### Crystals of space group P4/mmm: elastic constant C11 and elastic constant C12

Here we compare elastic constant C11 and elastic constant C12 for 18 crystals of space group P4/mmm. The values come from calculations with PBE, run in GPAW 26.7.0.

```
crystal    C11 (GPa)  C12 (GPa)
NaCuI2          40.8      17.79
CsSnBr2Cl       44.5       7.36
NaCuBr2         47.6      24.31
NaCuCl2         54.0      29.47
MgSnTe2         76.3      38.91
CuSn            77.0      60.70
Pb2TeS          77.6      44.20
MgSnSe2         90.6      47.75
GaInS2          93.1      49.52
MgSnS2         103.0      54.05
CaMgTi2P4      194.9      33.91
TiAl           197.3      64.75
CaMgHf2P4      219.1      32.68
NiCu           274.3      92.01
NbAl           298.9      40.43
YInN2          299.7      63.94
CuIr           353.9     183.94
HfTiN2         492.6     204.46
```

Elastic constant C11 and elastic constant C12 tend to move together. Where the elastic constant C11 is higher, the elastic constant C12 is mostly higher. Not every crystal fits. CaMgHf2P4 has a higher elastic constant C11 than CuSn (219.1 GPa against 77.0 GPa), but a lower elastic constant C12 (32.68 GPa against 60.70 GPa). Replace one element by the next one down its group: MgSnS2 54.05 GPa, MgSnSe2 47.75 GPa, MgSnTe2 38.91 GPa. Each step lowers the elastic constant C12.